Crystals that contain boron: calculated band gaps

We calculated the band gaps of 7 crystals that contain boron with PBE+D3 in CP2K. The results are collected in the table. Structural relaxation was done separately, with PBE+D3(BJ), before these calculations. The mean atomic mass is derived from the composition and does not depend on the calculations. Band gaps calculated with PBE+D3 are usually smaller than measured ones.

| crystal | structure | mean atomic mass (u) | band gap (eV) |
|---|---|---|---|
| AlB3N4 | Pmm2 | 14.4 | 2.512 |
| NaBH4O4 | P2_1/c | 10.2 | 5.137 |
| B4AsN3 | P-6m2 | 20.0 | 0.363 |
| Al2B2SbN3 | P3m1 | 29.9 | 0.000 |
| B4SbN3 | P-6m2 | 25.9 | 0.000 |
| AlB3PN3 | P3m1 | 16.6 | 0.000 |
| B4PN3 | P-6m2 | 14.5 | 0.286 |

The mean atomic mass and the band gap tend to run in opposite directions: a higher mean atomic mass usually comes with a smaller band gap. The tendency fails for B4AsN3 and AlB3PN3. Although B4AsN3 has the higher mean atomic mass, 20.0 u against 16.6 u, its band gap of 0.363 eV is larger than the 0.000 eV of AlB3PN3. The series B4PN3 0.286 eV, B4AsN3 0.363 eV, B4SbN3 0.000 eV differs in one element only, taken down its group, but the band gap shows no consistent direction. A similar mean atomic mass does not imply a similar band gap: AlB3N4 and B4PN3 have 14.4 u and 14.5 u in the first, but 2.512 eV and 0.286 eV in the second.